## Defect formation energy, maximum shift of a host atom, density of states near the Fermi level and outward shift of the neighbours of point defects in crystals that contain zirconium

For 11 point defects in crystals that contain zirconium, the defect formation energy, maximum shift of a host atom, density of states near the Fermi level and outward shift of the neighbours were calculated with PBE. The program used was VASP. The table below shows the results.

| crystal | crystal structure | defect | defect formation energy (eV) | max. shift of a host atom (Å) | DOS within 0.4 eV of the Fermi level (states/eV per atom) | mean outward shift of neighbours (Å) |
|---|---|---|---|---|---|---|
| Zr4CoAu | I422 | Co-on-Au antisite, cell of 24 atoms | 0.165 | 0.14 | 1.34 | -0.106 |
| Zr5Bi3As | P6_3/mcm | As vacancy, cell of 35 atoms | 1.311 | 0.20 | 0.62 | -0.150 |
| ZrAs | rock salt | As vacancy, cell of 31 atoms | 0.419 | 0.12 | 0.54 | 0.115 |
| ZrW2 | I4_1/amd | W-on-Zr antisite, −2.4% biaxial strain in the (001) plane, cell of 24 atoms | 1.143 | 0.03 | 0.50 | -0.017 |
| ZrTiCrN3 | P3m1 | N vacancy (next to 3 Ti and 3 Zr), cell of 23 atoms | 2.820 | 0.08 | 0.41 | 0.052 |
| ZrSi | Cmcm | Zr vacancy, cell of 27 atoms | 3.833 | 0.10 | 0.41 | -0.060 |
| ZrHfN2 | I4_1/amd | Zr-on-Hf antisite, cell of 32 atoms | -0.032 | 0.04 | 0.32 | 0.036 |
| ZrN | Cmcm | Zr vacancy, +2.25% biaxial strain in the (10-10) plane, cell of 31 atoms | 4.115 | 0.13 | 0.31 | 0.120 |
| ZrHf3CN3 | I4mm | C vacancy, cell of 31 atoms | 2.041 | 0.06 | 0.31 | 0.049 |
| ZrHfH4 | C2/m | Zr vacancy, cell of 23 atoms | 2.429 | 0.02 | 0.23 | 0.012 |
| ZrHf2C2N | P3m1 | Zr-on-Hf antisite (next to 3 C and 3 N), +2.4% biaxial strain in the (0001) plane, cell of 24 atoms | 0.095 | 0.03 | 0.18 | 0.019 |

In general, the maximum shift of a host atom is larger where the density of states near the Fermi level is higher, although there are exceptions. The tendency does not hold for the W-on-Zr antisite in ZrW2 and the Zr vacancy in ZrN. For the W-on-Zr antisite in ZrW2, the density of states near the Fermi level is 0.50 states/eV per atom and the maximum shift of a host atom is 0.03 Å. For the Zr vacancy in ZrN, they are 0.31 states/eV per atom and 0.13 Å. So the W-on-Zr antisite in ZrW2 has the higher density of states near the Fermi level but the smaller maximum shift of a host atom. Each defect is neutral, and its energy is counted relative to the pure elements, which supply or take up the exchanged atoms.